**A comparison of crystals that contain cadmium by density of states near the Fermi level, shear modulus and longitudinal speed of sound**

My calculations with PBEsol in GPAW gave the density of states near the Fermi level, shear modulus and longitudinal speed of sound of the 10 crystals that contain cadmium shown in the table.

| crystal | structure | DOS within 0.2 eV of the Fermi level (states/eV per atom) | shear modulus (GPa) | longitudinal speed of sound (km/s) |
|---|---|---|---|---|
| CdSiCS | P3m1 | 0.42 | 63.82 | 6.450 |
| ZrCd2 | cubic Laves | 1.34 | 49.83 | 4.437 |
| CdCuO2 | P4/mmm | 0.58 | 37.81 | 5.282 |
| ScCd | CsCl type | 1.06 | 36.77 | 4.512 |
| ZrCd3 | Cu3Au type | 0.79 | 36.24 | 3.970 |
| YCd | CsCl type | 1.13 | 29.62 | 3.944 |
| Cs2CdPbH6 | Fm-3m | 0.11 | 20.42 | 3.191 |
| CaCd3 | Cu3Au type | 0.57 | 19.17 | 3.268 |
| MgCd | R-3m | 0.38 | 15.85 | 3.560 |
| Al2Cd | Immm | 0.41 | 15.07 | 4.224 |

There is a rough trend in the table. The crystals with a higher longitudinal speed of sound usually also have a higher shear modulus. I noticed at least one case that does not fit. With 4.224 km/s, the longitudinal speed of sound of Al2Cd is higher than the 3.191 km/s of Cs2CdPbH6, but the shear modulus of Al2Cd is lower, at 15.07 GPa against 20.42 GPa.